## Effective hole mass, formation energy and effective electron mass of crystals of three elements

The 12 crystals of three elements in the table are listed with their effective hole mass, formation energy and effective electron mass. These were obtained from calculations with PBEsol in Quantum ESPRESSO 7.5. The mean atomic mass requires no calculation beyond the formula.

```json
[
  {"crystal": "Al3Ga4As7", "structure": "C2", "hole mass (mₑ)": 0.14, "formation energy (eV/atom)": -0.3627, "mean atomic mass (u)": 63, "electron mass (mₑ)": 0.06},
  {"crystal": "Ga2In3P5", "structure": "I-4m2", "hole mass (mₑ)": 0.16, "formation energy (eV/atom)": -0.2642, "mean atomic mass (u)": 64, "electron mass (mₑ)": 0.07},
  {"crystal": "B3P2N", "structure": "Imm2", "hole mass (mₑ)": 0.28, "formation energy (eV/atom)": -0.4319, "mean atomic mass (u)": 18, "electron mass (mₑ)": 0.39},
  {"crystal": "Zn7Se3S4", "structure": "R3m", "hole mass (mₑ)": 0.37, "formation energy (eV/atom)": -0.7423, "mean atomic mass (u)": 59, "electron mass (mₑ)": 0.14},
  {"crystal": "Zn4CdS5", "structure": "R3m", "hole mass (mₑ)": 0.51, "formation energy (eV/atom)": -0.7652, "mean atomic mass (u)": 53, "electron mass (mₑ)": 0.16},
  {"crystal": "HfSO", "structure": "P2_13", "hole mass (mₑ)": 0.59, "formation energy (eV/atom)": -2.6759, "mean atomic mass (u)": 76, "electron mass (mₑ)": 0.89},
  {"crystal": "NaTlO2", "structure": "R-3m", "hole mass (mₑ)": 1.10, "formation energy (eV/atom)": -1.1257, "mean atomic mass (u)": 65, "electron mass (mₑ)": 0.23},
  {"crystal": "Mg4ZnO5", "structure": "C2/m", "hole mass (mₑ)": 1.22, "formation energy (eV/atom)": -2.5048, "mean atomic mass (u)": 24, "electron mass (mₑ)": 0.32},
  {"crystal": "MgCdO2", "structure": "Pmmn", "hole mass (mₑ)": 1.30, "formation energy (eV/atom)": -1.8634, "mean atomic mass (u)": 42, "electron mass (mₑ)": 0.21},
  {"crystal": "ZrSiO4", "structure": "I4_1/a", "hole mass (mₑ)": 1.47, "formation energy (eV/atom)": -3.1968, "mean atomic mass (u)": 31, "electron mass (mₑ)": 3.46},
  {"crystal": "Cs3AuTe", "structure": "P6_3/mmc", "hole mass (mₑ)": 2.68, "formation energy (eV/atom)": -0.4209, "mean atomic mass (u)": 145, "electron mass (mₑ)": 0.58},
  {"crystal": "ScAl2F9", "structure": "P4/mmm", "hole mass (mₑ)": 2.72, "formation energy (eV/atom)": -3.6935, "mean atomic mass (u)": 22, "electron mass (mₑ)": 1.26}
]
```

The effective electron mass ranges from 0.06 mₑ for Al3Ga4As7 to 3.46 mₑ for ZrSiO4. In most cases, a crystal whose effective hole mass is larger also has a larger effective electron mass. Compare MgCdO2 with B3P2N: the effective hole mass is 1.30 mₑ and 0.28 mₑ, so MgCdO2 has the larger effective hole mass. The effective electron mass of MgCdO2 (0.21 mₑ) is nevertheless smaller than that of B3P2N (0.39 mₑ). Another counterexample: the effective hole mass is larger for Mg4ZnO5 (1.22 mₑ) than for HfSO (0.59 mₑ), whereas the effective electron mass is smaller for Mg4ZnO5 (0.32 mₑ) than for HfSO (0.89 mₑ).